Listed are 8 crystals of space group P1 that contain nitrogen and their bulk modulus, Debye temperature, lattice parameter b and density. The calculations used PET-OMat-S and were carried out in UPET.

| crystal | bulk modulus (GPa) | elastic Debye temperature (K) | b (Å) | density (g/cm³) |
|---|---|---|---|---|
| YGa9In2N12 | 146.06 | 512 | 6.6761 | 6.0 |
| Zr2HfSi3N8 | 152.74 | 532 | 5.8191 | 5.5 |
| YZn2InSi2N6 | 153.94 | 543 | 5.7474 | 5.3 |
| Al3In2BN6 | 182.51 | 690 | 5.4974 | 5.0 |
| MgZnSiGeN4 | 166.03 | 690 | 5.4118 | 4.5 |
| Mg3CdSi2Ge2N8 | 153.77 | 665 | 5.4779 | 4.4 |
| Mg3Si2Ge2SnN8 | 138.86 | 613 | 5.5273 | 4.3 |
| Mg4ZrSi2SnN8 | 138.90 | 626 | 5.7051 | 3.9 |

Where the lattice parameter b is larger, the Debye temperature is mostly lower. Al3In2BN6 and Mg3CdSi2Ge2N8 go against this. Although Al3In2BN6 has the larger lattice parameter b of the two (5.4974 Å and 5.4779 Å), its Debye temperature of 690 K is higher than the 665 K of Mg3CdSi2Ge2N8. Among these crystals, YGa9In2N12 has the largest lattice parameter b (6.6761 Å) and MgZnSiGeN4 the smallest lattice parameter b (5.4118 Å). Splitting the table helps here. The 3 crystals that contain germanium have a mean lattice parameter b of 5.4723 Å, the others one of 5.8890 Å.